For each of 13 crystals that contain mercury, the table gives the maximum zone-centre phonon frequency without LO shift, bulk modulus, elastic constant C44 and Young's modulus as calculated with MACE-MPA-0 in MACE.

```
crystal               max. phonon at Γ, no LO shift (cm⁻¹)  bulk modulus (GPa)  C44 (GPa)  Young's modulus (GPa)
KNi2Hg9 (P6/mmm)                                    177.79               27.65        9.7                  20.86
KFe2Hg9 (P6/mmm)                                    188.13               27.04       11.1                  21.20
ZnHg3Se2S2 (P3m1)                                   260.44               43.69       11.8                  35.13
CdHgTeS (P-4m2)                                     233.50               37.90       18.2                  35.14
MgHg2Te3 (P3m1)                                     234.66               34.87       11.2                  36.49
Hg2Sn2Te3Se (P4/mmm)                                 99.19               39.07       11.2                  40.82
Mg3Hg5SeS7 (P3m1)                                   339.29               49.43       13.0                  41.53
ZnHgS2 (P-6m2)                                      258.38               53.37       16.9                  41.92
Zn3Hg2Se4S (R3m)                                    284.53               50.65       16.1                  50.90
Fe2HgS4 (spinel)                                    367.87               91.18       39.5                  59.55
Zn2HgS3 (P6_3mc)                                    311.43               59.67       19.2                  61.26
Zn5Hg3S8 (P3m1)                                     311.90               60.30       21.1                  63.07
NiCu2Hg (P4/mmm)                                    197.36              124.33       66.1                 124.62
```

On the whole, a higher bulk modulus goes with a higher Young's modulus. ZnHg3Se2S2 is an exception: its bulk modulus is higher than that of MgHg2Te3 (43.69 GPa against 34.87 GPa), yet its Young's modulus is lower (35.13 GPa against 36.49 GPa). Of the crystals listed, NiCu2Hg has the highest bulk modulus (124.33 GPa) and KFe2Hg9 the lowest bulk modulus (27.04 GPa).